**Computed bulk modulus, mean nearest-neighbour distance and Debye temperature across crystals that contain silicon**

Here we collect 6 crystals that contain silicon and their bulk modulus, mean nearest-neighbour distance and Debye temperature. Every value was calculated with SOGGA, using VASP.

| crystal | structure | bulk modulus (GPa) | mean nearest-neighbour distance (Å) | elastic Debye temperature (K) |
|---|---|---|---|---|
| AgSi2P3 | Cm | 98.3 | 2.25 | 407.0 |
| CuSi2P3 | Imm2 | 108.2 | 2.22 | 513.2 |
| ZrHfSiGeO8 | I-4m2 | 220.2 | 1.76 | 588.0 |
| CuAgSi4P6 | Cm | 103.2 | 2.24 | 456.5 |
| Zr2SiGeO8 | I-4m2 | 214.3 | 1.76 | 634.9 |
| Hf2SiGeO8 | I-4m2 | 227.3 | 1.76 | 552.8 |

There is a rough trend that the mean nearest-neighbour distance is smaller where the Debye temperature is higher.